## Table of surface energy and work function: films with (0001) faces

For 14 films with (0001) faces, the surface energy and work function given here were computed at the LDA level using VASP 6.6.1.

| crystal | crystal structure | film | surface energy (J/m²) | work function (eV) |
|---|---|---|---|---|
| Hf(0001) | P6/mmm | 13.1 Å | 1.942 | 3.49 |
| Tl3Pb(0001) | P6_3/mmc | 8.4 Å | 0.353 | 3.97 |
| Pb(0001) | hcp | 14.6 Å | 0.498 | 4.06 |
| Al3Ni2(0001) | P-3m1 | 9.8 Å | 1.909 | 4.24 |
| TaSi2(0001) | P6_222 | 8.7 Å | 2.665 | 4.41 |
| MoSi2(0001) | P6_222 | 6.6 Å | 2.389 | 4.42 |
| Ti3Pb(0001) | P6_3/mmc | 7.0 Å | 1.752 | 4.44 |
| Te(0001) | P3_221 | 15.9 Å | 0.557 | 4.63 |
| KMo3S3(0001) | P6_3/m | 10.9 Å | 1.280 | 4.68 |
| Ti(0001) | hcp | 9.2 Å | 2.237 | 4.69 |
| GaP(0001) | R-3m | 18.9 Å | 1.714 | 4.85 |
| Mo2P2O(0001) | R-3m | 6.2 Å | 1.248 | 5.05 |
| Ni3Sn(0001) | P6_3/mmc | 8.4 Å | 1.795 | 5.06 |
| Ni(0001) | hcp | 16.1 Å | 2.410 | 5.51 |

The surface energy and the work function appear to be unrelated for the crystals considered here. The 3 crystals that contain nickel have a mean work function of 4.94 eV, compared with 4.43 eV for the others.